# Calculated electron affinity, ionisation energy and minimum direct gap for films with (11-20) faces

The table lists the electron affinity, ionisation energy and minimum direct gap of 10 films with (11-20) faces, calculated with PBE in VASP.

<table>
<tr><th>crystal</th><th>crystal structure</th><th>film</th><th>electron affinity (eV)</th><th>ionisation energy (eV)</th><th>minimum direct gap (eV)</th></tr>
<tr><td>Al8SiGeC4(11-20)</td><td>–</td><td>7 Å, Ge at the surface</td><td>3.90</td><td>4.174</td><td>0.527</td></tr>
<tr><td>GaInBiAs(11-20)</td><td>R3m</td><td>8.9 Å</td><td>3.94</td><td>4.431</td><td>0.488</td></tr>
<tr><td>SiGe3Sn2(11-20)</td><td>P3m1</td><td>8.5 Å, H-capped</td><td>3.77</td><td>4.550</td><td>0.978</td></tr>
<tr><td>InCuO2(11-20)</td><td>R-3m</td><td>10.1 Å</td><td>4.42</td><td>4.623</td><td>0.200</td></tr>
<tr><td>SiGe(11-20)</td><td>P3m1</td><td>6.0 Å, H-capped</td><td>3.25</td><td>4.760</td><td>1.513</td></tr>
<tr><td>SiC3(11-20)</td><td>R3m</td><td>5.7 Å</td><td>4.58</td><td>5.078</td><td>0.542</td></tr>
<tr><td>In5AsP4(11-20)</td><td>R3m</td><td>4.2 Å</td><td>3.57</td><td>5.337</td><td>1.770</td></tr>
<tr><td>Al2In3As2P3(11-20)</td><td>R3m</td><td>4.1 Å</td><td>3.61</td><td>5.508</td><td>2.003</td></tr>
<tr><td>La2ScAlO6(11-20)</td><td>R-3</td><td>5.6 Å</td><td>2.04</td><td>5.702</td><td>3.808</td></tr>
<tr><td>Mg2Cd2TeSe3(11-20)</td><td>P3m1</td><td>8.8 Å</td><td>3.98</td><td>5.869</td><td>1.889</td></tr>
</table>

The lowest ionisation energy in the table is that of Al8SiGeC4(11-20) (4.174 eV), and the highest ionisation energy is that of Mg2Cd2TeSe3(11-20) (5.869 eV). Crystals with a higher ionisation energy tend to have a larger minimum direct gap. Comparing InCuO2(11-20) with Al8SiGeC4(11-20) gives a counterexample. The ionisation energy of InCuO2(11-20) (4.623 eV) exceeds that of Al8SiGeC4(11-20) (4.174 eV), while the minimum direct gap of InCuO2(11-20) (0.200 eV) is smaller than that of Al8SiGeC4(11-20) (0.527 eV). A mean ionisation energy of 4.495 eV is found for the 3 crystals that contain germanium, against 5.221 eV for the rest.